## Calculated bulk modulus and elastic constant C11 for crystals of two elements

Below are 13 crystals of two elements. For each, bulk modulus and elastic constant C11 were computed with SevenNet-l3i5 in SevenNet 0.13.0.

| crystal | structure | bulk modulus (GPa) | C11 (GPa) |
|---|---|---|---|
| SnO2 | P3_221 | 15 | 22.04 |
| SrAl2 | cubic Laves | 49 | 80.99 |
| Th3Pb2 | P4/mbm | 73 | 98.30 |
| PtS | rock salt | 131 | 140.36 |
| HfC | zinc blende | 156 | 192.10 |
| Ni3Sn | Cu3Au type | 163 | 218.02 |
| Ga2Ir | P4/mmm | 140 | 226.72 |
| V3Mo | P4/mmm | 189 | 235.94 |
| Co7W | P4/mmm | 214 | 282.80 |
| TaO2 | Pa-3 | 232 | 287.99 |
| SiC | P3m1 | 171 | 362.13 |
| Fe4Co3 | R3 | 260 | 390.71 |
| TaC | rock salt | 326 | 661.14 |

No crystal in the table exceeds TaC in bulk modulus, at 326 GPa. None falls below SnO2, at 15 GPa. Bulk modulus and elastic constant C11 go together, as a rule. A higher bulk modulus mostly comes with a higher elastic constant C11. Exceptions exist. Take Co7W: its bulk modulus, 214 GPa, is higher than that of SiC, 171 GPa. Yet its elastic constant C11, 282.80 GPa, is lower than that of SiC, 362.13 GPa.